**Overview of the maximum atomic spin moment, change in volume per atom and maximum gap near the Fermi level of copper-doped crystals**

The following table contains calculated maximum atomic spin moment, change in volume per atom and maximum gap near the Fermi level for 16 copper-doped crystals. The calculations were done with r2SCAN+rVV10 in the unnamed code.

```
crystal     crystal structure                      defect  max. spin moment of an atom (μB)  change in volume (%)  max. gap near the Fermi level (eV)
Ge3N4                  P6_3/m  Cu-doped, cell of 42 atoms                              0.86                   0.6                                1.82
NiMoO4                   P2/c  Cu-doped, cell of 24 atoms                              1.64                   0.5                                0.58
SiC                      P3m1  Cu-doped, cell of 70 atoms                              0.59                   0.4                                1.18
Ta2NiO6              P4_2/mnm  Cu-doped, cell of 36 atoms                              1.69                   0.2                                0.93
La2MgMnO6                 R-3  Cu-doped, cell of 40 atoms                              2.59                   0.0                                0.82
TiZnO3                    R3c  Cu-doped, cell of 40 atoms                              0.68                  -0.1                                1.32
Mg3Zn2CdO6               P31m  Cu-doped, cell of 36 atoms                              0.63                  -0.1                                0.66
ZnMoO4                   P2/c  Cu-doped, cell of 24 atoms                              0.70                  -0.2                                0.70
Mg2ZnSe2S              Cmc2_1  Cu-doped, cell of 48 atoms                              0.43                  -0.2                                2.59
HfSiO4               I4_1/amd  Cu-doped, cell of 48 atoms                              1.06                  -0.5                                4.72
Nb2O5                    C2/c  Cu-doped, cell of 42 atoms                              1.08                  -0.5                                1.69
SnPb3O4                  I4mm  Cu-doped, cell of 32 atoms                              0.62                  -0.5                                1.15
BiFeO3                    R3c  Cu-doped, cell of 40 atoms                              3.87                  -0.9                                0.73
Sb2S3                    Pnma  Cu-doped, cell of 40 atoms                              0.53                  -1.0                                1.04
SnS2                CdI2 type  Cu-doped, cell of 27 atoms                              0.29                  -2.8                                0.79
HgCN2                  P2_1/c  Cu-doped, cell of 32 atoms                              0.57                  -3.3                                1.20
```

I obtain the largest maximum gap near the Fermi level for Cu-doped HfSiO4, with 4.72 eV, and the smallest for Cu-doped NiMoO4, with 0.58 eV. The maximum gap near the Fermi level and the maximum atomic spin moment do not appear to be related in any clear way here.